A comparison of mean nearest-neighbour distance, density of states near the Fermi level and formation energy for crystals of space group R3m

This table gives calculated values of the mean nearest-neighbour distance, density of states near the Fermi level and formation energy for 11 crystals of space group R3m, with every calculation done in VASP at the PBEsol level.

| crystal | mean nearest-neighbour distance (Å) | DOS within 0.2 eV of the Fermi level (states/eV per atom) | formation energy (eV/atom) |
|---|---|---|---|
| Ti4TaC2N3 | 2.1267 | 0.4 | -1.45 |
| Ta2CoNiSi2 | 2.4091 | 0.5 | -0.53 |
| AlCdAuS4 | 2.4326 | 0.4 | -0.37 |
| Li2CdSi2Sn | 2.6030 | 0.2 | -0.10 |
| CdSiPbTe4 | 2.9254 | 0.5 | -0.09 |
| ZnSiAs2 | 2.3617 | 0.2 | -0.07 |
| InCuAg2Au | 2.7476 | 0.3 | 0.08 |
| Co3NiRu | 2.4589 | 1.3 | 0.12 |
| Si7Ge2Pb | 2.3914 | 0.1 | 0.15 |
| Nb5Ge2SnC2 | 2.2827 | 0.7 | 0.22 |
| TaSiGe2 | 2.4216 | 0.7 | 0.62 |

For these crystals, the mean nearest-neighbour distance and the density of states near the Fermi level vary without any clear connection to each other. At 2.9254 Å, the mean nearest-neighbour distance of CdSiPbTe4 is the largest in the table, whereas Ti4TaC2N3 has the smallest mean nearest-neighbour distance, with 2.1267 Å. In terms of mean nearest-neighbour distance, AlCdAuS4 and Co3NiRu are almost the same (2.4326 Å against 2.4589 Å), whereas their density of states near the Fermi level is clearly different (0.4 states/eV per atom against 1.3 states/eV per atom).